Crystals that contain silicon: calculated net spin moment per atom, degree of spin polarisation near the Fermi level and Fermi velocity

The following table reports calculated net spin moment per atom, degree of spin polarisation near the Fermi level and Fermi velocity for 13 crystals that contain silicon, obtained with LDA in FLEUR. Structural relaxation had been carried out separately with PBEsol before the properties were computed. Unlike the other columns, the mean atomic mass does not result from the calculations and is obtained from the formula alone.

```
crystal                net moment per atom (μB)  degree of spin polarisation (%)  mean atomic mass (u)  mean Fermi velocity (×10⁵ m/s)
VPtSi (half-Heusler)                        0.3                            79.49                 91.37                           1.760
HfTiSi (half-Heusler)                       0.5                            19.61                 84.81                           1.944
MnAg2Si (Heusler)                           1.0                            29.92                 74.69                           6.022
MnRh2Si (Heusler)                           1.1                            10.18                 72.21                           3.465
Mn2CdSi (P4/mmm)                            1.1                            41.12                 62.59                           3.484
Co2RuSi (Heusler)                           0.8                            56.43                 61.76                           1.751
MnCo2Si (Heusler)                           1.2                            58.78                 50.22                           4.230
MnNi2Si (Heusler)                           0.9                            28.86                 50.10                           3.663
Fe2NiSi (F-43m)                             1.0                            48.32                 49.62                           2.491
Mn3Si (Cu3Au type)                          1.1                            53.08                 48.22                           2.147
VNiSi (half-Heusler)                        0.2                            64.70                 45.91                           1.499
MnSi (zinc blende)                          1.1                            33.88                 41.51                           3.789
MnSi (P6_3/mmc)                             0.8                             0.39                 41.51                           2.361
```

Of all entries, the Fermi velocity is highest for MnAg2Si, at 6.022 ×10⁵ m/s, and lowest for VNiSi, at 1.499 ×10⁵ m/s. For the majority of entries, a crystal whose Fermi velocity is higher than that of another also has a larger net spin moment per atom. For MnNi2Si and Mn3Si the trend is reversed: MnNi2Si has the higher Fermi velocity of the two (3.663 ×10⁵ m/s against 2.147 ×10⁵ m/s), while its net spin moment per atom is smaller (0.9 μB against 1.1 μB). VPtSi and Co2RuSi have nearly the same Fermi velocity (1.760 ×10⁵ m/s and 1.751 ×10⁵ m/s) but clearly different values of the net spin moment per atom (0.3 μB and 0.8 μB). For the 8 crystals that contain manganese, we obtain a mean Fermi velocity of 3.645 ×10⁵ m/s, while the rest average 1.889 ×10⁵ m/s.